Table of minimum direct gap, density, effective electron mass and mean nearest-neighbour distance for crystals of four elements

The table lists the minimum direct gap, density, effective electron mass and mean nearest-neighbour distance of 10 crystals of four elements, calculated with TM in VASP 6.6.1.

```
crystal    structure  minimum direct gap (eV)  density (g/cm³)  electron mass (mₑ)  mean nearest-neighbour distance (Å)
InSiCN          P3m1                      1.6              5.6               0.219                               1.8936
Hf2SiSnO8       Immm                      2.2              7.8               0.390                               1.9081
La2MgSiO6        R-3                      4.0              6.4               0.721                               1.9656
La2MgGeO6        R-3                      4.5              6.7               1.462                               2.0249
La2MgHfO6        R-3                      4.7              7.4               1.974                               2.1266
Ga2CuPS2       I-4m2                      0.6              4.3               0.164                               2.3027
Al2GaSb2P       Imm2                      0.7              4.3               0.206                               2.4617
MgZrAlIr       F-43m                      1.5              8.5               1.270                               2.7704
MgZrInIr       F-43m                      1.4              9.9               1.062                               2.8444
MgZrTlIr       F-43m                      1.1             11.8               1.067                               2.8629
```

At 1.974 mₑ, the effective electron mass of La2MgHfO6 is the largest in the table. At 0.164 mₑ, that of Ga2CuPS2 is the smallest. A larger effective electron mass tends to go with a larger minimum direct gap. MgZrAlIr goes against this: its effective electron mass is larger than that of La2MgSiO6 (1.270 mₑ against 0.721 mₑ), yet its minimum direct gap is smaller (1.5 eV against 4.0 eV). Mean effective electron mass: 1.259 mₑ for the 6 crystals that contain magnesium, 0.245 mₑ for the others.